Density, Young's modulus, Poisson's ratio and minimum optical phonon frequency computed for crystals that contain tungsten

The following data cover 12 crystals that contain tungsten. For each crystal they give the density, Young's modulus, Poisson's ratio and minimum optical phonon frequency, calculated with PET-MAD-S 1.6 in UPET.

| crystal | structure | density (g/cm³) | Young's modulus (GPa) | Poisson's ratio | min. optical phonon at Γ (cm⁻¹) |
|---|---|---|---|---|---|
| W3Mo2Si10 | Fmmm | 8.52 | 408 | 0.1559 | 105.94 |
| W2MoSi3Ge3 | I4mm | 9.97 | 367 | 0.1657 | 97.86 |
| AlWS4 | C2/m | 4.97 | 105 | 0.1979 | 88.27 |
| Nb3WSi2 | C2 | 9.11 | 282 | 0.2378 | 106.94 |
| WMoO4 | P2_1/c | 8.67 | 371 | 0.2742 | −391.17 |
| Ta2NbW2C5 | R-3m | 13.52 | 366 | 0.2818 | 59.87 |
| TaWMoC2 | R3m | 13.40 | 330 | 0.2951 | 87.47 |
| WMoSiN | Pmm2 | 10.47 | 307 | 0.2957 | 159.30 |
| TiRu2WO8 | P2/m | 7.25 | 247 | 0.3140 | 81.48 |
| Nb2WMo | Cmm2 | 11.39 | 170 | 0.3168 | 82.54 |
| PtWMo2 | Amm2 | 15.23 | 241 | 0.3375 | 77.36 |
| Zn4WO7 | F-43m | 5.96 | 99 | 0.3926 | 69.94 |

Of the crystals listed, Zn4WO7 has the highest Poisson's ratio, at 0.3926. The lowest Poisson's ratio belongs to W3Mo2Si10, at 0.1559. In most cases, a higher Poisson's ratio goes with a lower Young's modulus. A counterexample is found in WMoSiN and AlWS4. With 0.2957 against 0.1979, WMoSiN has the higher Poisson's ratio. With 307 GPa against 105 GPa, its Young's modulus is still higher than that of AlWS4. A negative value in the phonon table marks an imaginary frequency. Its presence means that this form of the structure is not stable.